### Calculated formation energy and mean nearest-neighbour distance for crystals that contain aluminium

The table gives calculated formation energy and mean nearest-neighbour distance for 14 crystals that contain aluminium. The calculations were done in GPAW 26.7.0 at the PBE level. The mean atomic mass column is simply worked out from each formula.

```
crystal,structure,formation energy (eV/atom),mean atomic mass (u),mean nearest-neighbour distance (Å)
TiTa2Al9,Fmmm,-0.35,54,2.7154
AlMo6Si,Pm-3,-0.28,79,2.5262
ScAl3Ga4S12,R3,-0.87,39,2.4173
HfVAlC,P-6m2,-0.54,67,2.3238
CaLuAl4Ge4,P2/m,-0.36,61,2.6385
Al3GaCo4,Im-3m,-0.50,48,2.4817
Al2O3,R-3,-2.89,20,1.8722
LiAl3,P6_3/mmc,-0.08,22,2.8436
GaAlAs2,Pmn2_1,-0.41,62,2.4861
AlGa5Sb6,P3m1,-0.16,92,2.6889
ZnAl2P2I2,C2,-0.37,62,2.4387
Al2CoNi,Pmm2,-0.35,43,2.4577
TiAl,Pmm2,-0.23,37,2.8079
Al2BAsP2,I-4m2,-0.25,34,2.2492
```

- Crystals with a larger mean nearest-neighbour distance mostly also have a higher formation energy.
- One case that goes against this is GaAlAs2 compared with Al2BAsP2. With a mean nearest-neighbour distance of 2.4861 Å against 2.2492 Å, GaAlAs2 has the larger mean nearest-neighbour distance, but its formation energy of -0.41 eV/atom is lower than the -0.25 eV/atom of Al2BAsP2.
- The largest mean nearest-neighbour distance we found belongs to LiAl3, at 2.8436 Å. The smallest belongs to Al2O3, at 1.8722 Å.